The table lists the distance to the site's neighbours, density of states near the Fermi level and substitution energy of 7 point defects in crystals that contain carbon, calculated with PBEsol in the unnamed plane-wave code.

| crystal | crystal structure | defect | mean distance to neighbours (Å) | DOS within 0.4 eV of the Fermi level (states/eV per atom) | substitution energy (eV) |
|---|---|---|---|---|---|
| Si3GeC | Cm | S-doped, cell of 30 atoms | 2.4193 | 0.14 | −0.57 |
| SiGe2C | P3m1 | Mn-doped, cell of 32 atoms | 2.1686 | 0.17 | 0.63 |
| YC2 | I4/mmm | Hf-doped, cell of 24 atoms | 2.4810 | 0.26 | 0.85 |
| HfC | rock salt | Na-doped, cell of 32 atoms | 2.4101 | 0.26 | 7.32 |
| Zr2Ta5C7 | C2/m | Hf-doped, cell of 28 atoms | 2.2830 | 0.28 | −0.81 |
| Ti3AlC2 | P6_3/mmc | Hf-doped, cell of 48 atoms | 2.1604 | 0.32 | 0.27 |
| CrMoCN | P-6m2 | O-doped, cell of 32 atoms | 2.1234 | 0.45 | −2.12 |

The density of states near the Fermi level ranges from 0.14 states/eV per atom for S-doped Si3GeC to 0.45 states/eV per atom for O-doped CrMoCN. A larger distance to the site's neighbours tends to go with a lower density of states near the Fermi level. Hf-doped YC2 and Mn-doped SiGe2C go against this tendency: Hf-doped YC2 has the larger distance to the site's neighbours (2.4810 Å against 2.1686 Å), yet its density of states near the Fermi level is higher (0.26 states/eV per atom against 0.17 states/eV per atom). Mn-doped SiGe2C and Hf-doped Ti3AlC2 have nearly the same distance to the site's neighbours (2.1686 Å and 2.1604 Å) but clearly different densities of states near the Fermi level (0.17 states/eV per atom and 0.32 states/eV per atom). The defect energies are for neutral defects, with atoms exchanged with the pure elements.